**Results for point defects in crystals that contain aluminium: maximum gap near the Fermi level, distance to the site's neighbours and change in volume per atom**

This memo covers 10 point defects in crystals that contain aluminium. For each one the table gives maximum gap near the Fermi level, distance to the site's neighbours and change in volume per atom, as calculated with PBEsol in VASP.

| crystal | crystal structure | defect | max. gap near the Fermi level (eV) | mean distance to neighbours (Å) | change in volume (%) |
|---|---|---|---|---|---|
| Al3AsP2 | Imm2 | 11.1% S | 1.300 | 2.45 | −0.75 |
| Al2Ga3As2P3 | R3m | Si-doped, cell of 30 atoms | 1.245 | 2.37 | −0.26 |
| AlGa2P3 | Imm2 | 6.67% S | 1.470 | 2.44 | −0.22 |
| AlInAsP | P3m1 | 11.1% Se, +1% biaxial strain in the (0001) plane | 1.051 | 2.64 | 0.38 |
| AlGaAsP | Pmm2 | 12.5% Se | 1.096 | 2.55 | 1.14 |
| AlGaO3 | R-3 | 8.33% N | 2.698 | 2.00 | 1.17 |
| GaAlN2 | P3m1 | 12.5% O, +0.5% biaxial strain in the (0001) plane | 2.115 | 1.98 | 1.41 |
| Sr2TaAlO6 | C2/m | Mg-doped, cell of 40 atoms | 3.692 | 2.00 | 1.88 |
| Al2B3N5 | Cm | Sn-doped, cell of 30 atoms | 2.402 | 2.03 | 3.29 |
| AlP | wurtzite | 25% Sn | 0.792 | 2.62 | 7.90 |

In most cases a larger distance to the site's neighbours goes along with a smaller maximum gap near the Fermi level. The trend breaks for AlGaO3 with 8.33% N and GaAlN2 with 12.5% O. With 2.00 Å against 1.98 Å, the distance to the site's neighbours of AlGaO3 with 8.33% N is larger, while its maximum gap near the Fermi level of 2.698 eV is larger than the 2.115 eV of GaAlN2 with 12.5% O. Mg-doped Sr2TaAlO6 comes out on top for maximum gap near the Fermi level with 3.692 eV, while AlP with 25% Sn sits at the bottom with 0.792 eV.